This table collects calculated volume per atom and density for 6 crystals that contain thallium. The calculations were carried out in the unnamed code with r2SCAN+D3(BJ)-ATM. The mean atomic mass was not calculated but simply worked out from each formula.

| crystal | volume per atom (Å³) | mean atomic mass (u) | density (g/cm³) |
|---|---|---|---|
| GaTlCu2S4 (I-42m) | 20.098 | 66 | 5.47 |
| Ga2Tl2Se3S (P3m1) | 27.019 | 102 | 6.28 |
| ScZnTl (P6_3/mmc) | 19.940 | 105 | 8.74 |
| LaZnTl (P6_3/mmc) | 25.850 | 136 | 8.75 |
| GdZnTl (P6_3/mmc) | 22.890 | 142 | 10.33 |
| DyZnTl (P6_3/mmc) | 22.821 | 144 | 10.48 |

Of the crystals in the table, DyZnTl has the highest density (10.48 g/cm³) and GaTlCu2S4 has the lowest density (5.47 g/cm³). Without exception, the crystals fall in the same order whether they are ranked by mean atomic mass or by density.